Listed below are 15 crystals that contain aluminium together with their mean nearest-neighbour distance, density and formation energy. These values were obtained from calculations with PET-OMAD-S performed in UPET. The column for the mean atomic mass was determined by the formula of each compound, not by the calculations.

| crystal | mean nearest-neighbour distance (Å) | density (g/cm³) | formation energy (eV/atom) | mean atomic mass (u) |
|---|---|---|---|---|
| Mg7Al (P-6m2) | 3.0977 | 1.91 | 0.0172 | 24.6 |
| AlRe3 (Fm-3m) | 2.6445 | 17.08 | −0.0008 | 146.4 |
| AlCu7 (P2/m) | 2.5174 | 8.37 | −0.0635 | 59.0 |
| V6AlSb (Pm-3) | 2.4120 | 6.75 | −0.1957 | 56.8 |
| AlIn3P4 (R3m) | 2.4729 | 4.27 | −0.2758 | 61.9 |
| Al4GaIn3As8 (Amm2) | 2.4919 | 4.71 | −0.3164 | 70.1 |
| Al3Ga2In2P7 (I-4m2) | 2.3939 | 3.65 | −0.4042 | 47.6 |
| AlGa5P6 (P3m1) | 2.3544 | 3.85 | −0.4238 | 46.8 |
| Al2In3N5 (R3m) | 1.9920 | 5.79 | −0.4963 | 46.8 |
| Al2CuRu (Cmme) | 2.5358 | 6.95 | −0.5009 | 54.6 |
| AlGa3InN5 (P1) | 1.9415 | 5.86 | −0.6396 | 42.1 |
| AlGa3B2N6 (Cm) | 1.7029 | 5.08 | −0.7241 | 28.5 |
| ScAl2Ga4InN8 (I-4m2) | 1.9459 | 5.24 | −0.8402 | 37.8 |
| Sc2Al2Ga2InN7 (Imm2) | 2.1098 | 5.79 | −0.9034 | 35.4 |
| Al6AsN5 (Pm) | 1.9323 | 3.52 | −1.0743 | 25.6 |

The largest mean nearest-neighbour distance in the table was found for Mg7Al (3.0977 Å), the smallest for AlGa3B2N6 (1.7029 Å). The formation energy and the mean nearest-neighbour distance tended to rise together: where the formation energy was higher, the mean nearest-neighbour distance was usually larger as well. An exception to this tendency was V6AlSb: its formation energy was higher than that of Al2CuRu (−0.1957 eV/atom against −0.5009 eV/atom), yet its mean nearest-neighbour distance was smaller (2.4120 Å against 2.5358 Å).